This brief collects calculated values of substitution energy and density of states near the Fermi level for 11 point defects in crystals that contain germanium. All calculations were done with PBEsol in VASP.

```
crystal,crystal structure,defect,substitution energy (eV),DOS within 0.4 eV of the Fermi level (states/eV per atom)
Si2GeSn,P-6m2,"Pb-doped, cell of 32 atoms",0.72,0.133
Pt4Si3Ge,Pm,"Co-doped, cell of 32 atoms",0.07,0.264
Ti6Ni16Ge7,Fm-3m,"Mo-doped, cell of 29 atoms",1.59,0.746
SiGe2Pb,R3m,"Bi-doped, cell of 28 atoms",0.11,0.205
Ru2SiGe,P4/mmm,"Cu-doped, cell of 32 atoms",0.54,0.273
W2MoSi4Ge2,Cm,"Al-doped, cell of 27 atoms",0.19,0.197
GeSb2Te2Se2,R-3m,"Br-doped, cell of 28 atoms",-0.35,0.376
Si3Ge4C3,R3m,"Al-doped, cell of 30 atoms",-1.01,0.205
Ni6Pt2Si3Ge,Pm,"Al-doped, cell of 24 atoms",-0.43,0.381
ScTaGe2Te2,P4mm,"Ga-doped, cell of 24 atoms",0.07,0.317
Au6GeSn,Pmm2,"Pb-doped, cell of 32 atoms",0.50,0.288
```

- Across these entries, the substitution energy and the density of states near the Fermi level vary without an evident pattern between them.
- Of all entries, Pb-doped Si2GeSn shows the lowest density of states near the Fermi level, 0.133 states/eV per atom, while Mo-doped Ti6Ni16Ge7 shows the highest, 0.746 states/eV per atom.
- The mean density of states near the Fermi level is 0.237 states/eV per atom among the 7 crystals that contain silicon and 0.432 states/eV per atom among those that do not.

All defects are taken as neutral. Their energies refer to atoms exchanged with the pure elements.